This table summarizes calculated values of outward shift of the neighbours, maximum shift of a host atom and defect formation energy for 9 point defects in crystals that contain sulfur. Each value comes from PBEsol, as implemented in the unnamed code.

\begin{tabular}{lrrrrr}
\hline
crystal & crystal structure & defect & mean outward shift of neighbours (Å) & max. shift of a host atom (Å) & defect formation energy (eV) \\
\hline
Mo6SbS8 & R-3 & Sb-on-S antisite (next to 3 Mo and 1 Sb), cell of 30 atoms & 0.124 & 0.311 & 3.10 \\
Zn5Te3S2 & R3m & Zn-on-Te antisite (site 3 of 3), cell of 30 atoms & -0.169 & 0.815 & 3.09 \\
Pb3SeS2 & C2/m & Se-on-Pb antisite (next to 5 S and 1 Se), cell of 36 atoms & 0.028 & 0.404 & 2.50 \\
TiS3 & – & Ti vacancy, sheet, cell of 31 atoms & 0.292 & 0.648 & 2.46 \\
VWS4 & – & S vacancy (next to 2 V and 1 W), sheet, cell of 35 atoms & 0.184 & 0.474 & 2.22 \\
ReW2MoS8 & – & S vacancy (next to 1 Mo, 1 Re and 1 W), sheet, cell of 35 atoms & -0.013 & 0.186 & 1.43 \\
Cu3PS4 & Pmn2\_1 & Cu vacancy (site 2 of 2), cell of 31 atoms & -0.044 & 0.141 & 0.50 \\
Sn4TeSe2S5 & Cm & Se-on-S antisite (site 3 of 4), cell of 24 atoms & 0.012 & 0.021 & 0.20 \\
ZrHf2SeS5 & – & Hf-on-Zr antisite, sheet, cell of 36 atoms & -0.017 & 0.023 & -0.02 \\
\hline
\end{tabular}

The highest defect formation energy in the table belongs to the Sb-on-S antisite in Mo6SbS8 (3.10 eV), and the lowest to the Hf-on-Zr antisite in ZrHf2SeS5 (-0.02 eV). A larger maximum shift of a host atom generally goes along with a higher defect formation energy in this set. An example of an exception is provided by the Ti vacancy in TiS3 and the Sb-on-S antisite in Mo6SbS8. The maximum shift of a host atom is larger for the Ti vacancy in TiS3 (0.648 Å) than for the Sb-on-S antisite in Mo6SbS8 (0.311 Å), but the defect formation energy is lower for the Ti vacancy in TiS3, at 2.46 eV against 3.10 eV. The 3 crystals that contain selenium have a mean defect formation energy of 0.89 eV, compared with 2.13 eV for the rest. Throughout, the defects are neutral, and the energies assume that atoms are exchanged with the pure elements.